# Poisson's ratio and minimum optical phonon frequency of crystals that contain sulfur

Here are 9 crystals that contain sulfur, each with its Poisson's ratio and minimum optical phonon frequency as calculated with PBE in VASP.

```json
[
  {"crystal": "TiTl2As2S6", "structure": "P-3", "Poisson's ratio": 0.2766, "min. optical phonon at Γ (cm⁻¹)": 32.6},
  {"crystal": "Cu4SeS", "structure": "Amm2", "Poisson's ratio": 0.3192, "min. optical phonon at Γ (cm⁻¹)": 52.3},
  {"crystal": "BaSnSO6", "structure": "F-43m", "Poisson's ratio": 0.2050, "min. optical phonon at Γ (cm⁻¹)": -140.7},
  {"crystal": "PdS", "structure": "P4_2/mmc", "Poisson's ratio": 0.4013, "min. optical phonon at Γ (cm⁻¹)": 108.8},
  {"crystal": "Mg2HgTe2S", "structure": "P3m1", "Poisson's ratio": 0.3381, "min. optical phonon at Γ (cm⁻¹)": 26.1},
  {"crystal": "Hg2SeS", "structure": "R-3m", "Poisson's ratio": 0.3756, "min. optical phonon at Γ (cm⁻¹)": -108.6},
  {"crystal": "FeTeS", "structure": "Pmn2_1", "Poisson's ratio": 0.1985, "min. optical phonon at Γ (cm⁻¹)": 120.5},
  {"crystal": "BaSeS", "structure": "Cc", "Poisson's ratio": 0.3315, "min. optical phonon at Γ (cm⁻¹)": 52.2},
  {"crystal": "FeTeS", "structure": "P2_1/c", "Poisson's ratio": 0.2391, "min. optical phonon at Γ (cm⁻¹)": 37.9}
]
```

FeTeS (Pmn2_1) has the highest minimum optical phonon frequency in the table, at 120.5 cm⁻¹. BaSnSO6 has the lowest minimum optical phonon frequency, at -140.7 cm⁻¹. In this set, the Poisson's ratio and the minimum optical phonon frequency seem to vary independently of each other. A negative frequency in this table stands for an imaginary one. It means the structure is not stable in this form.